# A table of density of states near the Fermi level and work function for films that contain silicon

Using the unnamed code with r2SCAN, I calculated the density of states near the Fermi level and work function of 17 films that contain silicon, and these are the values. Before these calculations, the structures were relaxed with PBE.

| crystal | crystal structure | film | DOS within 0.2 eV of the Fermi level (states/eV per atom) | work function (eV) |
|---|---|---|---|---|
| Al4SiC2(11-20) | R-3m | 5.3 Å | 0.07 | 4.241 |
| Si3GeC2(100) | I-4m2 | 6.6 Å | 0.19 | 4.463 |
| Pd4Pt2Si2Ge(110) | Amm2 | 6.9 Å | 0.30 | 4.738 |
| PdPt5Si3(100) | C2 | 12.3 Å | 0.33 | 5.229 |
| PdPtSiGe(010) | P2_1/m | 7.2 Å | 0.34 | 4.718 |
| LaSiGe(100) | I-4m2 | 8.6 Å | 0.44 | 3.136 |
| TiReSi(10-10) | P-62m | 19.7 Å | 0.44 | 4.565 |
| NiPdSiGe(100) | Pmn2_1 | 3.5 Å | 0.47 | 4.753 |
| NbReSi(10-10) | P-62m | 17.9 Å | 0.49 | 4.500 |
| HfTiSi2(110) | P2_1/m | 15.1 Å | 0.52 | 3.343 |
| Ti2Pt2Si3Ge(010) | – | 9 Å, Ge at the surface | 0.52 | 4.680 |
| MoSiGe(100) | Pmn2_1 | 5.1 Å | 0.57 | 4.650 |
| LaZnNiSi(100) | Cmmm | 10.4 Å | 0.58 | 3.607 |
| TiSi(010) | – | 7 Å, Si at the surface | 0.60 | 3.960 |
| WMoSi2Ge2(100) | Cmmm | 4.7 Å | 0.62 | 4.739 |
| CuWSi(0001) | – | 9 Å, Cu at the surface | 0.67 | 4.917 |
| VSiGe(110) | F222 | 8.2 Å | 0.75 | 4.390 |

There is no clear pattern connecting the density of states near the Fermi level with the work function in these data. The highest density of states near the Fermi level I found is that of VSiGe(110) (0.75 states/eV per atom). The lowest density of states near the Fermi level is that of Al4SiC2(11-20) (0.07 states/eV per atom).